### The mean nearest-neighbour distance and surface energy of films that contain arsenic

Calculations with MACE-MPA-0, run in MACE, supply the mean nearest-neighbour distance and surface energy of the 9 films that contain arsenic in the table.

```json
[
  {"crystal": "NiAs2(010)", "crystal structure": "Pnnm", "film": "11.5 Å", "mean nearest-neighbour distance (Å)": 2.35, "surface energy (J/m²)": 0.7},
  {"crystal": "Ga2AsP(11-20)", "crystal structure": "R3m", "film": "9.8 Å", "mean nearest-neighbour distance (Å)": 2.38, "surface energy (J/m²)": 0.6},
  {"crystal": "Al4Sb2AsP(010)", "crystal structure": "Cm", "film": "4.1 Å", "mean nearest-neighbour distance (Å)": 2.43, "surface energy (J/m²)": 0.5},
  {"crystal": "MnWAs(100)", "crystal structure": "P4/nmm", "film": "5.7 Å", "mean nearest-neighbour distance (Å)": 2.47, "surface energy (J/m²)": 1.5},
  {"crystal": "GaIn2As2P(11-20)", "crystal structure": "P3m1", "film": "4.2 Å", "mean nearest-neighbour distance (Å)": 2.49, "surface energy (J/m²)": 0.4},
  {"crystal": "AlIn4As2P3(010)", "crystal structure": "Cm", "film": "8.3 Å", "mean nearest-neighbour distance (Å)": 2.50, "surface energy (J/m²)": 0.5},
  {"crystal": "AlGaSbAs(11-20)", "crystal structure": "P3m1", "film": "6.3 Å", "mean nearest-neighbour distance (Å)": 2.52, "surface energy (J/m²)": 0.4},
  {"crystal": "In2AsP(11-20)", "crystal structure": "R3m", "film": "6.3 Å", "mean nearest-neighbour distance (Å)": 2.58, "surface energy (J/m²)": 0.5},
  {"crystal": "In3Sb2As(10-10)", "crystal structure": "P-3m1", "film": "7.1 Å", "mean nearest-neighbour distance (Å)": 2.85, "surface energy (J/m²)": 0.3}
]
```

At the top of the range in surface energy stands MnWAs(100) with 1.5 J/m². At the bottom stands In3Sb2As(10-10) with 0.3 J/m². Crystals with a larger mean nearest-neighbour distance tend to have a lower surface energy. One exception involves In2AsP(11-20) and GaIn2As2P(11-20). Although In2AsP(11-20) has the larger mean nearest-neighbour distance, with 2.58 Å against 2.49 Å, its surface energy of 0.5 J/m² is higher than that of GaIn2As2P(11-20), 0.4 J/m². A mean surface energy of 0.4 J/m² characterizes the 4 crystals that contain indium, while the remaining crystals average 0.7 J/m².